All values in the table were calculated with r2SCAN using VASP 6.6.1. They cover the degree of spin polarisation near the Fermi level and volume per atom of 12 crystals of space group P4/mmm that contain oxygen.

| crystal | degree of spin polarisation (%) | volume per atom (Å³) |
|---|---|---|
| SrTiFe2O6 | 12 | 10.74 |
| FePbO2 | 56 | 14.09 |
| CaNiO2 | 57 | 11.36 |
| SrLuFe2O5 | 60 | 12.08 |
| Ca2TaFeO6 | 61 | 12.23 |
| CaFeO2 | 64 | 11.92 |
| SrCaRu2O6 | 66 | 12.04 |
| Sr2TaFeO6 | 67 | 12.71 |
| KLaRu2O6 | 80 | 12.25 |
| ZrRuPb2O6 | 87 | 13.46 |
| LaAl2FeO6 | 99 | 10.11 |
| LaTiAl2O6 | 100 | 10.06 |

Sorting by volume per atom leaves the degree of spin polarisation near the Fermi level without a recognizable pattern. Of the entries, 3 contain lanthanum. Their mean volume per atom is 10.81 Å³, compared with 12.29 Å³ for the remainder.